Density of states near the Fermi level and substitution energy across tin-doped crystals, as calculated

For 8 tin-doped crystals, the density of states near the Fermi level and substitution energy were calculated with r2SCAN in GPAW 26.7.0, and the table gathers the results.

```
crystal   crystal structure                      defect  DOS within 0.4 eV of the Fermi level (states/eV per atom)  substitution energy (eV)
Si3Ge3C2               P3m1  Sn-doped, cell of 32 atoms                                                      0.142                     1.374
NbAl3                I4/mmm  Sn-doped, cell of 36 atoms                                                      0.148                     1.154
GaBi            zinc blende  Sn-doped, cell of 32 atoms                                                      0.172                     0.160
Si2GeC                 P3m1  Sn-doped, cell of 36 atoms                                                      0.198                     1.602
Ti2NbAl9               C2/m  Sn-doped, cell of 36 atoms                                                      0.313                     0.567
TiNbAlC               P-6m2  Sn-doped, cell of 32 atoms                                                      0.358                     0.378
Nb3Al                 Pm-3n  Sn-doped, cell of 32 atoms                                                      1.175                     0.024
Rh                      fcc  Sn-doped, cell of 27 atoms                                                      1.368                    -0.619
```

In most rows, substitution energy and density of states near the Fermi level pull in opposite directions: a higher substitution energy usually comes with a lower density of states near the Fermi level. One pair that goes against it is Sn-doped Si2GeC and Sn-doped NbAl3. Although Sn-doped Si2GeC has the higher substitution energy, 1.602 eV compared with 1.154 eV, its density of states near the Fermi level of 0.198 states/eV per atom is higher than the 0.148 states/eV per atom of Sn-doped NbAl3.

The energies given are those of neutral defects, where atoms are exchanged with the pure elements.